# Crystals of space group P1: calculated band gaps

We calculated the band gaps of 11 crystals of space group P1 with WC, using GPAW 26.7.0, and the results are collected in the table. Before these calculations, the structures had been relaxed with a different method, PBE. The mean atomic mass is not a calculated result. It follows directly from the formula.

\begin{tabular}{lrr}
\hline
crystal & mean atomic mass (u) & band gap (eV) \\
\hline
AlGa2In3AsP5 & 61.7 & 0.621 \\
ZnAg2SiSe4 & 78.1 & 0.380 \\
Al5GaIn6As2P10 & 56.4 & 0.981 \\
Si8GeSnC10 & 26.8 & 1.257 \\
GeSnTeSe & 99.5 & 0.187 \\
Ta2Nb2As3P & 100.4 & 0.000 \\
Al5Ga4In3As12 & 69.1 & 0.486 \\
Al2GaInN4 & 36.8 & 1.794 \\
Al5Sb2AsP2 & 51.5 & 1.141 \\
In4As2PN & 81.8 & 0.000 \\
AlGaIn6P8 & 64.6 & 0.652 \\
\hline
\end{tabular}

Grouping by whether they contain aluminium, we find a mean band gap of 0.946 eV for the 6 that do and 0.365 eV for those that do not. There is an inverse tendency here: a larger band gap usually comes with a lower mean atomic mass. One exception is GeSnTeSe compared with In4As2PN. Although the band gap of GeSnTeSe is larger, at 0.187 eV against 0.000 eV, its mean atomic mass of 99.5 u is higher than the 81.8 u of In4As2PN.